## Calculated volume per atom, shear modulus, band gap and formation energy for crystals of four elements

The table below lists the volume per atom, shear modulus, band gap and formation energy of 9 crystals of four elements, calculated with PBE in VASP. Keep in mind that these calculations say nothing about whether each crystal can actually be made. Some of them are known only on paper.

```
crystal             volume per atom (Å³)  shear modulus (GPa)  band gap (eV)  formation energy (eV/atom)
TiSiSn2O8 (Immm)                   10.94                103.1            1.7                     −2.1434
Y2ScAlN4 (I4/mmm)                  12.74                127.0            0.5                     −1.3749
HgSbAsO6 (P312)                    13.00                 30.8            0.4                     −1.0658
ZrTiPd2Sn2 (P-4m2)                 20.90                 51.3            0.5                     −0.6691
ZrHfTi2S8 (P2)                     20.94                 39.4            0.6                     −1.2975
K2NaAlAs2 (Ibam)                   28.00                 14.3            1.0                     −0.5755
CsKNa2Au4 (Pmmm)                   28.95                 10.1            0.0                     −0.2475
RbKHfCl6 (F-43m)                   30.53                  5.4            4.1                     −2.0086
Ba2CaPbO (P4/mmm)                  30.82                 24.8            0.0                     −1.3626
```

Of all the crystals here, Y2ScAlN4 has the highest shear modulus (127.0 GPa), while RbKHfCl6 has the lowest (5.4 GPa). The volume per atom and the shear modulus mostly move in opposite directions here: when the volume per atom is larger, the shear modulus tends to be lower. Compare Ba2CaPbO and CsKNa2Au4: the volume per atom is larger for Ba2CaPbO (30.82 Å³, against 28.95 Å³), but the shear modulus is higher (24.8 GPa, against 10.1 GPa).